**A look at density and maximum zone-centre phonon frequency without LO shift in crystals of space group P3m1 that contain lead**

Calculations with PET-OMat-S, run in UPET 0.3.1, supplied the density and maximum zone-centre phonon frequency without LO shift of the 14 crystals of space group P3m1 that contain lead collected in the table below.

| crystal | density (g/cm³) | max. phonon at Γ, no LO shift (cm⁻¹) |
|---|---|---|
| Cd2Pb2SeS3 | 5.32 | 265.9 |
| Si5Ge5Pb2 | 5.07 | 420.1 |
| NbGe2Pb2C | 7.81 | 725.7 |
| NbSnPbC | 8.24 | 625.6 |
| GeSnPb2 | 7.12 | 215.6 |
| Cd2Pb2Te3Se | 5.70 | 139.4 |
| Zn2Pb2SeS3 | 5.36 | 292.4 |
| SiGe4Pb3 | 6.42 | 276.6 |
| Ge2SnPb3C2 | 7.47 | 448.7 |
| Si4Ge5Pb2C | 5.47 | 696.4 |
| Hg2Pb2SeS3 | 6.36 | 245.4 |
| Si2PbC3 | 6.38 | 848.8 |
| Si3Ge2PbC2 | 5.29 | 705.4 |
| SnPb7 | 7.64 | 128.9 |

At one end of the range stands NbSnPbC, whose density of 8.24 g/cm³ is the highest here. At the other end is Si5Ge5Pb2, with 5.07 g/cm³. No consistent relation between the density and the maximum zone-centre phonon frequency without LO shift emerges from these values.